Films with (110) faces compared by mean nearest-neighbour distance and surface energy

Each row gives one of 14 films with (110) faces. The columns hold the mean nearest-neighbour distance and surface energy, as calculated with PBEsol in VASP 6.6.1.

```json
[
  {"crystal": "BiVO4(110)", "crystal structure": "I4_1/amd", "film": "5.2 Å", "mean nearest-neighbour distance (Å)": 1.798, "surface energy (J/m²)": 0.464},
  {"crystal": "ScN(110)", "crystal structure": "rock salt", "film": "15.8 Å", "mean nearest-neighbour distance (Å)": 2.154, "surface energy (J/m²)": 2.902},
  {"crystal": "ZrHfNbN3(110)", "crystal structure": "I4mm", "film": "8.9 Å", "mean nearest-neighbour distance (Å)": 2.171, "surface energy (J/m²)": 1.559},
  {"crystal": "BeSiAs2(110)", "crystal structure": "I-42d", "film": "11.3 Å", "mean nearest-neighbour distance (Å)": 2.258, "surface energy (J/m²)": 1.002},
  {"crystal": "NiPtSi(110)", "crystal structure": "half-Heusler", "film": "7.8 Å", "mean nearest-neighbour distance (Å)": 2.341, "surface energy (J/m²)": 1.779},
  {"crystal": "ReTeS(110)", "crystal structure": "F-43m", "film": "8.8 Å", "mean nearest-neighbour distance (Å)": 2.423, "surface energy (J/m²)": 1.252},
  {"crystal": "InP(110)", "crystal structure": "zinc blende", "film": "4.2 Å", "mean nearest-neighbour distance (Å)": 2.482, "surface energy (J/m²)": 0.563},
  {"crystal": "HgS(110)", "crystal structure": "zinc blende", "film": "22.9 Å", "mean nearest-neighbour distance (Å)": 2.516, "surface energy (J/m²)": 0.241},
  {"crystal": "ZnCuPt2(110)", "crystal structure": "Heusler", "film": "8.5 Å", "mean nearest-neighbour distance (Å)": 2.581, "surface energy (J/m²)": 1.775},
  {"crystal": "TaAs2(110)", "crystal structure": "C2/m", "film": "6.2 Å", "mean nearest-neighbour distance (Å)": 2.596, "surface energy (J/m²)": 1.552},
  {"crystal": "InAs(110)", "crystal structure": "zinc blende", "film": "17.2 Å", "mean nearest-neighbour distance (Å)": 2.625, "surface energy (J/m²)": 0.545},
  {"crystal": "Li3Sb(110)", "crystal structure": "Fm-3m", "film": "6.9 Å", "mean nearest-neighbour distance (Å)": 2.692, "surface energy (J/m²)": 0.662},
  {"crystal": "Ti(110)", "crystal structure": "fcc", "film": "14.3 Å", "mean nearest-neighbour distance (Å)": 2.793, "surface energy (J/m²)": 2.059},
  {"crystal": "ScZn(110)", "crystal structure": "CsCl type", "film": "11.7 Å", "mean nearest-neighbour distance (Å)": 2.826, "surface energy (J/m²)": 1.459}
]
```

In this set, the surface energy does not follow the mean nearest-neighbour distance in any clear way.